### Crystals of three elements compared by band gap and effective hole mass

The band gap and effective hole mass of 9 crystals of three elements were calculated with LDA, using SIESTA, and are collected in the table. All structures were first relaxed using PBE.

```
crystal,band gap (eV),hole mass (mₑ)
Ga3BP4 (P-43m),1.1,0.31
Al2CdSe4 (spinel),1.2,0.57
CsAu3S2 (P-3m1),2.4,0.67
ZnGeO3 (R-3),2.1,2.56
Ga7AsP6 (Imm2),1.2,0.18
GaB3P4 (P-43m),0.4,0.25
ScAlN2 (R-3m),0.4,0.44
Ca3ZnO4 (Pm-3m),1.1,0.63
Al4SiO8 (C2/m),4.4,7.37
```

The effective hole mass and the band gap tend to rise together. The tendency does not hold for ScAlN2 and Ga7AsP6. Although ScAlN2 has the larger effective hole mass of the two (0.44 mₑ, 0.18 mₑ), its band gap of 0.4 eV is smaller than the 1.2 eV of Ga7AsP6.